**Crystals that contain aluminium: mean nearest-neighbour distance and degree of spin polarisation near the Fermi level**

Using PBE in Quantum ESPRESSO, the mean nearest-neighbour distance and degree of spin polarisation near the Fermi level were calculated for 9 crystals that contain aluminium, and the results are tabulated below.

```
crystal,structure,mean nearest-neighbour distance (Å),degree of spin polarisation (%)
MnAlInNi,P4/mmm,2.6238,0.3
Mn2Al2GaPb,P4mm,2.6110,15.2
Al4CoCu2Rh,P4/mmm,2.5369,17.0
Al4CoNi2Pt,I4/mmm,2.5516,21.5
MnAl3Ni4,Im-3m,2.5074,22.7
Al2Co2Ag,I4/mmm,2.5420,51.0
AlCo3,P-3m1,2.4792,58.8
Al2Co2Pt,I4/mmm,2.5205,62.9
AlCoNi,half-Heusler,2.3780,67.1
```

- Where the mean nearest-neighbour distance is larger, the degree of spin polarisation near the Fermi level is mostly lower.
- Al4CoNi2Pt and Al4CoCu2Rh run against this: Al4CoNi2Pt has the larger mean nearest-neighbour distance (2.5516 Å against 2.5369 Å), yet its degree of spin polarisation near the Fermi level is higher, 21.5 % against 17.0 %.
- Crystals that contain manganese (3 in the table) average 12.7 % in degree of spin polarisation near the Fermi level, and the rest 46.4 %.
- Compare Al4CoNi2Pt and Al2Co2Ag: close in mean nearest-neighbour distance (2.5516 Å, 2.5420 Å), they are well apart in degree of spin polarisation near the Fermi level (21.5 %, 51.0 %).